# Table of volume per atom and density for crystals that contain lanthanum

For 15 crystals that contain lanthanum, the volume per atom and density were calculated with MACE-MPA-0 in MACE 0.3.16 and collected in the table below. No calculation was needed for the mean atomic mass, which followed from the formula.

| crystal | mean atomic mass (u) | volume per atom (Å³) | density (g/cm³) |
|---|---|---|---|
| LaBi (rock salt) | 174 | 37.18 | 7.8 |
| LaTaSe4 (Cmc2_1) | 106 | 26.90 | 6.5 |
| LaZnAgAs2 (P3m1) | 92 | 23.01 | 6.7 |
| La8Te3SO8 (P4/mmm) | 83 | 21.56 | 6.4 |
| LaFe3Sn2 (P6/mmm) | 91 | 19.19 | 7.8 |
| Ba2LaTaO6 (Amm2) | 69 | 18.45 | 6.2 |
| LaNbPb2O6 (Pmm2) | 74 | 18.23 | 6.8 |
| La3Sb5O12 (I-43m) | 61 | 18.17 | 5.6 |
| La2SnPbO6 (P4/mmm) | 70 | 15.64 | 7.4 |
| La2Ta2O9 (C2/m) | 60 | 15.08 | 6.6 |
| LaInO3 (R-3c) | 60 | 14.41 | 7.0 |
| KLaCrO4 (I4mm) | 42 | 13.51 | 5.2 |
| KLaHfTiO6 (Pmm2) | 50 | 13.33 | 6.2 |
| LaBN2 (P-1) | 44 | 12.98 | 5.7 |
| La2MgTiO6 (P4/mmm) | 45 | 12.22 | 6.1 |

In most pairs of crystals, the one with the higher density also had the higher mean atomic mass. La2SnPbO6 and LaTaSe4 did not fit this. The density of La2SnPbO6 was higher (7.4 g/cm³ against 6.5 g/cm³), but its mean atomic mass, 70 u, was lower than the 106 u of LaTaSe4. Compared with La2SnPbO6, LaTaSe4 has heavier atoms yet a lower density. Each atom of LaTaSe4 occupies 26.90 Å³ on average, against 15.64 Å³ in La2SnPbO6, and this difference accounts for the result. Another exception was found for LaInO3, which had a higher density than La8Te3SO8 (7.0 g/cm³ and 6.4 g/cm³) but a mean atomic mass that was lower (60 u and 83 u). Since density is the mean atomic mass divided by the volume per atom, La8Te3SO8 can be less dense than LaInO3 despite its heavier atoms. Its atoms take up more room: 21.56 Å³ against 14.41 Å³.